We consider here 9 crystals that contain tellurium, whose minimum direct gaps were computed with LDA+U in VASP 6.6.1 and are listed in the table that follows. Structural relaxation had been carried out in advance with PBEsol. The column giving the mean atomic mass is derived from the formula, not from the calculations.

| crystal | mean atomic mass (u) | minimum direct gap (eV) |
|---|---|---|
| FeTeS (Pmn2_1) | 72 | 0.51 |
| ZnCd2Te3 (I-4m2) | 112 | 0.77 |
| SiTeO4 (Cmmm) | 37 | 0.80 |
| TiTeO4 (Cmmm) | 40 | 1.18 |
| ZnTe (zinc blende) | 96 | 1.47 |
| SrMoTeO6 (P312) | 45 | 1.58 |
| GeTeO4 (Cmmm) | 44 | 1.66 |
| SnTeO4 (Cmmm) | 52 | 1.76 |
| Sr3TeO6 (R-3) | 49 | 3.60 |

As far as these crystals are concerned, the minimum direct gap and the mean atomic mass seem to vary independently. Down the group, the minimum direct gap increases steadily: SiTeO4 0.80 eV, GeTeO4 1.66 eV, SnTeO4 1.76 eV.